For 10 crystals of the CsCl type, the shear moduli were obtained from LDA calculations carried out in GPAW 26.7.0, and the results are compiled below. Mean atomic masses were obtained from the formulae rather than from the calculations.

```
crystal  mean atomic mass (u)  shear modulus (GPa)
HfPt                   186.79                30.64
CdAu                   154.69                17.16
HfCo                   118.71                50.87
InPd                   110.62                34.40
CdAg                   110.14                22.04
RuGe                    86.85                84.45
FeRh                    79.38                77.84
YZn                     77.14                35.43
ScRu                    73.01                59.81
AlCo                    42.96               123.10
```

The highest shear modulus is found for AlCo (123.10 GPa), the lowest for CdAu (17.16 GPa). A higher mean atomic mass is generally accompanied by a lower shear modulus, although the trend is not strict. One counterexample is found in HfCo, whose mean atomic mass is higher than that of CdAg (118.71 u against 110.14 u) while its shear modulus is higher (50.87 GPa against 22.04 GPa). A further exception was found for RuGe and YZn. The higher mean atomic mass was obtained for RuGe (86.85 u against 77.14 u), yet its shear modulus (84.45 GPa) is higher than that of YZn (35.43 GPa).